### The density and volume per atom of crystals of space group P4mm

For 12 crystals of space group P4mm, the table gives the density and volume per atom as PBE calculations in the unnamed plane-wave code yield them. We derive the mean atomic mass from the formula rather than from the calculations.

| crystal | density (g/cm³) | volume per atom (Å³) | mean atomic mass (u) |
|---|---|---|---|
| SrNiPt3 | 12.5 | 19.5 | 146.3 |
| Nb3ReTe | 9.0 | 21.8 | 118.5 |
| Bi2Se3 | 7.4 | 29.4 | 131.0 |
| Sc2GaBiO2 | 6.4 | 17.4 | 66.8 |
| NiF | 5.1 | 12.6 | 38.8 |
| RbReB2 | 4.8 | 25.5 | 73.3 |
| Ti3NiSi4 | 4.6 | 14.2 | 39.3 |
| ScGa3N2 | 4.4 | 17.8 | 47.0 |
| ScGa5S | 3.9 | 25.9 | 60.8 |
| LaAl2N3 | 3.8 | 17.1 | 39.1 |
| TiAl3 | 3.4 | 15.7 | 32.2 |
| Mg2Ge2N | 3.1 | 22.1 | 41.6 |

- Bi2Se3 has the largest volume per atom in the table, 29.4 Å³, and NiF the smallest, 12.6 Å³.
- The table shows a tendency for the volume per atom to increase along with the mean atomic mass.
- One exception involves SrNiPt3 and ScGa5S. Although SrNiPt3 has the higher mean atomic mass, with 146.3 u against 60.8 u, its volume per atom of 19.5 Å³ is smaller than that of ScGa5S, 25.9 Å³.
- The 3 crystals that contain nickel have a mean volume per atom of 15.4 Å³, the others one of 21.4 Å³.